Crystals of space group P-1 compared by lattice parameter b and maximum zone-centre phonon frequency without LO shift

Below are lattice parameter b and maximum zone-centre phonon frequency without LO shift of 13 crystals of space group P-1. None of the values is measured. They were computed in UPET with PET-OMat-S.

```
crystal      b (Å)  max. phonon at Γ, no LO shift (cm⁻¹)
NaVH3O      5.1474                                1648.8
V4HCl       5.1514                                 874.8
CoCuAs4     5.1515                                 291.4
NaTaH3O     5.1531                                1735.8
LiMn2CuO4   5.2770                                 730.4
NiCuRh2F12  5.4004                                 610.5
FeCuRh2F12  5.4124                                 577.6
MnCuRh2F12  5.4624                                 533.9
FeCuPt2F12  5.5166                                 557.2
Ba2LaRuO6   6.0774                                 704.2
Mo6PbSe4S4  6.8172                                 407.7
CaV4CuO12   6.9986                                 972.2
Ta2NiO6     7.5625                                 939.8
```

No clear trend links the lattice parameter b to the maximum zone-centre phonon frequency without LO shift here.